Listed are 15 crystals of space group P4/mmm that contain tungsten with their Debye temperature, Young's modulus and Poisson's ratio, as calculated with PBEsol in the unnamed plane-wave code.

| crystal | elastic Debye temperature (K) | Young's modulus (GPa) | Poisson's ratio |
|---|---|---|---|
| Cu2PtW | 215.64 | 102 | 0.4250 |
| Ta5W4Mo | 284.60 | 222 | 0.3581 |
| TaNbW2 | 299.93 | 227 | 0.3529 |
| Al6CuW | 301.02 | 77 | 0.3929 |
| Ta5RuW4 | 309.38 | 261 | 0.3372 |
| Ti3Cu2W | 332.88 | 138 | 0.3527 |
| MgPt2W | 344.57 | 274 | 0.2655 |
| Ta4WMo5 | 358.44 | 278 | 0.3203 |
| Ti2CoW | 362.29 | 183 | 0.3456 |
| TaW2Mo3 | 399.95 | 347 | 0.2967 |
| Al5RhWMo | 415.23 | 180 | 0.3211 |
| AlIr2W | 432.19 | 439 | 0.2538 |
| Rh2WMo | 471.32 | 426 | 0.2702 |
| NbAl6W | 520.82 | 226 | 0.2362 |
| TiAl6W | 563.84 | 234 | 0.2046 |

A higher Debye temperature tends to go with a lower Poisson's ratio. Al5RhWMo departs from this: its Debye temperature is higher than that of MgPt2W (415.23 K against 344.57 K), yet its Poisson's ratio is higher (0.3211 against 0.2655).